## Density, effective hole mass, effective electron mass and formation energy across crystals of space group C2/c

Below are 16 crystals of space group C2/c. For each one, the table shows the density, effective hole mass, effective electron mass and formation energy that come out of our r2SCAN calculations in VASP.

```
crystal,density (g/cm³),hole mass (mₑ),electron mass (mₑ),formation energy (eV/atom)
NaZnBO3,4.1,1.393,0.457,-2.125
CaGe2O5,4.8,2.658,0.350,-2.318
LaNbS4,4.2,0.501,0.527,-1.625
SiGe2SnO8,6.1,1.351,0.284,-2.071
Ge2SnO6,5.0,2.858,0.338,-1.785
YAl2N3,4.7,0.538,0.433,-1.400
NaSbO2,4.8,0.942,0.404,-1.676
Na3BSe3,3.2,1.502,1.495,-0.972
Sc3GaN4,4.9,0.502,0.366,-1.667
YTaS4,5.1,0.433,0.499,-1.581
CaSn2O5,5.3,2.235,0.316,-2.163
KSbS2,3.1,0.884,0.487,-0.875
LuYSi2O7,5.1,2.562,0.506,-3.537
Na3BS3,2.1,1.881,1.597,-1.146
InCuW2O8,8.0,1.968,1.550,-2.012
CsAlS2,3.0,1.917,0.338,-1.570
```

Of all these crystals, Na3BS3 shows the lowest density at 2.1 g/cm³, while InCuW2O8 reaches 8.0 g/cm³, the highest density here. When the formation energy goes up, the density mostly goes down.

Take YTaS4 and NaZnBO3. The formation energy of YTaS4 is higher, -1.581 eV/atom against -2.125 eV/atom, but its density, 5.1 g/cm³, is higher than that of NaZnBO3, 4.1 g/cm³. The 3 crystals that contain boron have a mean density of 3.1 g/cm³, and the others have one of 4.9 g/cm³.